## Computed density and Fermi velocity, crystals of space group I4/mmm

Calculated values of density and Fermi velocity follow for 14 crystals of space group I4/mmm. Method: PBE. Program: VASP 6.6.1.

| crystal | density (g/cm³) | mean Fermi velocity (×10⁵ m/s) |
|---|---|---|
| Zn3In | 7.113 | 15.07 |
| AlGa3 | 5.397 | 14.16 |
| MgCu2 | 5.828 | 10.43 |
| AgAs2 | 6.671 | 10.03 |
| W2Mo | 15.991 | 6.97 |
| Al3Ni | 4.066 | 6.89 |
| CrMo2 | 9.328 | 5.64 |
| ScAg2 | 7.582 | 5.03 |
| ZrSi2 | 4.938 | 4.57 |
| TiGa2 | 6.269 | 4.43 |
| NbPd3 | 10.983 | 4.42 |
| FeCo2 | 8.592 | 3.75 |
| InCo2Ni | 9.169 | 2.18 |
| TiAl2Co | 4.794 | 2.03 |

At the top of the range in Fermi velocity stands Zn3In, with 15.07 ×10⁵ m/s. At the bottom stands TiAl2Co, with 2.03 ×10⁵ m/s. The Fermi velocity and the density appear unrelated across this table. For W2Mo and Al3Ni the Fermi velocity is nearly equal, 6.97 ×10⁵ m/s against 6.89 ×10⁵ m/s, whilst the density is 15.991 g/cm³ against 4.066 g/cm³.